The table lists electron affinity, band gap and surface energy relative to the bulk and H2 for 12 films with (11-20) faces that contain germanium, calculated with PBEsol in GPAW.

```json
[
  {"crystal": "Ge(11-20)", "crystal structure": "R-3", "film": "12.3 Å, H-capped", "electron affinity (eV)": 3.986, "band gap (eV)": 0.28, "surface energy against bulk and H2 (J/m²)": 0.50},
  {"crystal": "Ge2Sn(11-20)", "crystal structure": "P3m1", "film": "6.3 Å, H-capped", "electron affinity (eV)": 3.634, "band gap (eV)": 0.96, "surface energy against bulk and H2 (J/m²)": 0.37},
  {"crystal": "Si2GeSn(11-20)", "crystal structure": "R3m", "film": "8.1 Å, H-capped", "electron affinity (eV)": 3.526, "band gap (eV)": 1.03, "surface energy against bulk and H2 (J/m²)": 0.16},
  {"crystal": "Si3Ge2Sn(11-20)", "crystal structure": "P3m1", "film": "8.0 Å, H-capped", "electron affinity (eV)": 3.510, "band gap (eV)": 1.05, "surface energy against bulk and H2 (J/m²)": 0.18},
  {"crystal": "Si2Ge(11-20)", "crystal structure": "P3m1", "film": "7.8 Å, H-capped", "electron affinity (eV)": 3.490, "band gap (eV)": 1.12, "surface energy against bulk and H2 (J/m²)": 0.22},
  {"crystal": "SiGe4Sn(11-20)", "crystal structure": "P3m1", "film": "6.1 Å, H-capped", "electron affinity (eV)": 3.451, "band gap (eV)": 1.19, "surface energy against bulk and H2 (J/m²)": 0.29},
  {"crystal": "SiGe3(11-20)", "crystal structure": "R3m", "film": "7.9 Å, H-capped", "electron affinity (eV)": 3.374, "band gap (eV)": 1.11, "surface energy against bulk and H2 (J/m²)": 0.32},
  {"crystal": "SiGe(11-20)", "crystal structure": "R-3m", "film": "5.9 Å, H-capped", "electron affinity (eV)": 3.288, "band gap (eV)": 1.40, "surface energy against bulk and H2 (J/m²)": 0.25},
  {"crystal": "GeSn(11-20)", "crystal structure": "wurtzite", "film": "6.5 Å, H-capped", "electron affinity (eV)": 3.262, "band gap (eV)": 1.69, "surface energy against bulk and H2 (J/m²)": 0.42},
  {"crystal": "SiGe2(11-20)", "crystal structure": "P3m1", "film": "5.9 Å, H-capped", "electron affinity (eV)": 3.214, "band gap (eV)": 1.43, "surface energy against bulk and H2 (J/m²)": 0.28},
  {"crystal": "Si3Ge(11-20)", "crystal structure": "P3m1", "film": "5.8 Å, H-capped", "electron affinity (eV)": 3.058, "band gap (eV)": 2.07, "surface energy against bulk and H2 (J/m²)": 0.22},
  {"crystal": "Ge3Sn(11-20)", "crystal structure": "P3m1", "film": "4.2 Å, H-capped", "electron affinity (eV)": 2.848, "band gap (eV)": 2.50, "surface energy against bulk and H2 (J/m²)": 0.35}
]
```

Crystals with a larger electron affinity mostly have a smaller band gap. The trend fails for Si2Ge(11-20) against SiGe3(11-20). Electron affinity: 3.490 eV and 3.374 eV. Band gap: 1.12 eV and 1.11 eV. So Si2Ge(11-20) has the larger electron affinity, yet its band gap is larger. The electron affinity is largest for Ge(11-20), at 3.986 eV, and smallest for Ge3Sn(11-20), at 2.848 eV.